### Calculated formation energy, density and lattice parameter a for crystals of space group I4_1md that contain arsenic

Here are 6 crystals of space group I4_1md that contain arsenic together with their formation energy, density and lattice parameter a. These values are calculated, not measured: the method is PET-OMat-S, and the program is UPET 0.3.1. Unlike the other columns, the mean atomic mass was not calculated with the method above but worked out from the formula.

| crystal | formation energy (eV/atom) | density (g/cm³) | a (Å) | mean atomic mass (u) |
|---|---|---|---|---|
| LaRhAs | -1.129 | 7.85 | 4.2483 | 105.58 |
| YRhAs | -1.068 | 7.29 | 4.0137 | 88.91 |
| LaInAs | -0.731 | 6.38 | 4.1123 | 109.55 |
| NbAs | -0.660 | 7.80 | 3.4819 | 83.91 |
| TaAs | -0.525 | 12.04 | 3.4678 | 127.94 |
| MoAs | -0.192 | 8.66 | 3.3593 | 85.44 |

If we sort by lattice parameter a, LaRhAs comes out on top with 4.2483 Å and MoAs ends up last with 3.3593 Å. Here the two properties run against each other: where the lattice parameter a is larger, the formation energy is usually lower. Compare LaInAs and YRhAs. LaInAs has the larger lattice parameter a, 4.1123 Å against 4.0137 Å. But its formation energy, -0.731 eV/atom, is higher than the -1.068 eV/atom of YRhAs.